This table contains 6 crystals of space group Cmmm with their Debye temperature, lattice parameter c and Poisson's ratio, calculated with r2SCAN+rVV10 in the unnamed plane-wave code.

| crystal | elastic Debye temperature (K) | c (Å) | Poisson's ratio |
|---|---|---|---|
| W2MoO9 | 616.17 | 3.7898 | 0.2400 |
| WMo2O9 | 655.59 | 3.7875 | 0.2400 |
| SrCaZr2O6 | 615.05 | 4.1545 | 0.2485 |
| ZrSi3O8 | 940.91 | 5.7138 | 0.2545 |
| CaZr2PbO6 | 521.03 | 4.1641 | 0.2693 |
| ZrGe3O8 | 704.72 | 5.9675 | 0.2775 |

The data show a general tendency for lattice parameter c to increase as Poisson's ratio increases. CaZr2PbO6 departs from the tendency relative to ZrSi3O8: Poisson's ratio 0.2693 against 0.2545, lattice parameter c 4.1641 Å against 5.7138 Å. Its lattice parameter c is thus smaller although its Poisson's ratio is higher.